**Arsenic-doped crystals and their change in volume per atom, distance to the site's neighbours and maximum gap near the Fermi level**

The table lists the change in volume per atom, distance to the site's neighbours and maximum gap near the Fermi level of 9 arsenic-doped crystals. All values were calculated with GFN1-xTB in tblite.

```
crystal   crystal structure                                                                defect  change in volume (%)  mean distance to neighbours (Å)  max. gap near the Fermi level (eV)
BP                     Imm2   As-doped, −1.2% biaxial strain in the (110) plane, cell of 32 atoms                  0.27                           2.0079                                 1.7
WS2                P6_3/mmc  As-doped, +2.4% biaxial strain in the (0001) plane, cell of 24 atoms                 −1.86                           2.5213                                 0.7
WMoSe3S                P3m1    As-doped, −2% biaxial strain in the (0001) plane, cell of 24 atoms                 −2.26                           2.5559                                 0.5
W4Se5S3                  Cm                                            As-doped, cell of 24 atoms                 −2.81                           2.5455                                 0.7
SiC                wurtzite  As-doped, +1.5% biaxial strain in the (0001) plane, cell of 36 atoms                  1.83                           2.2736                                 2.0
WSe2               P6_3/mmc                                            As-doped, cell of 24 atoms                 −3.04                           2.5233                                 0.4
Mo2SeS3                P3m1                                            As-doped, cell of 24 atoms                 −2.53                           2.6042                                 0.9
WSeS                   P3m1                                            As-doped, cell of 36 atoms                 −1.35                           2.5263                                 0.6
WMoSe2S2               P3m1                                            As-doped, cell of 48 atoms                 −1.43                           2.6009                                 1.0
```

No crystal in the table has a maximum gap near the Fermi level above that of As-doped SiC, which is 2.0 eV. No crystal has one below that of As-doped WSe2, which is 0.4 eV. As a rule, a larger maximum gap near the Fermi level goes with a larger change in volume per atom in this table. Compare As-doped Mo2SeS3 with As-doped WSeS. As-doped Mo2SeS3 has a maximum gap near the Fermi level of 0.9 eV, As-doped WSeS one of 0.6 eV. Still, As-doped Mo2SeS3 has a smaller change in volume per atom, with −2.53 % against −1.35 %. Group the crystals by whether they contain tungsten. There are 6 that do, with a mean maximum gap near the Fermi level of 0.7 eV. The others have a mean maximum gap near the Fermi level of 1.5 eV.